Each of the 9 crystals that contain hafnium in the table was calculated with PET-OMat-S in UPET, and the table gives the resulting elastic constant C33 and transverse speed of sound.

```
crystal	C33 (GPa)	transverse speed of sound (km/s)
HfNb2WN2 (P4mm)	284.39	2.4
HfCo4Ge6 (I-42m)	273.82	2.8
HfTiSnN3 (I4mm)	154.61	3.2
ZrHfAl2Ni2 (P-62m)	153.11	2.8
Sc2HfN3 (P-3m1)	422.75	4.7
Hf2TaNbCN3 (P4mm)	573.13	3.4
HfZn3 (Fm-3m)	109.54	1.5
Hf2TiVN4 (I4/mmm)	528.48	3.6
HfWSiC (R3m)	280.58	1.8
```

Crystals with a higher transverse speed of sound tend to have a higher elastic constant C33 as well, though not in every case. A departure from this pattern is seen for HfTiSnN3 and HfNb2WN2. Their transverse speeds of sound are 3.2 km/s and 2.4 km/s, so HfTiSnN3 has the higher transverse speed of sound, but the elastic constants C33 are 154.61 GPa and 284.39 GPa, so the elastic constant C33 of HfTiSnN3 is lower.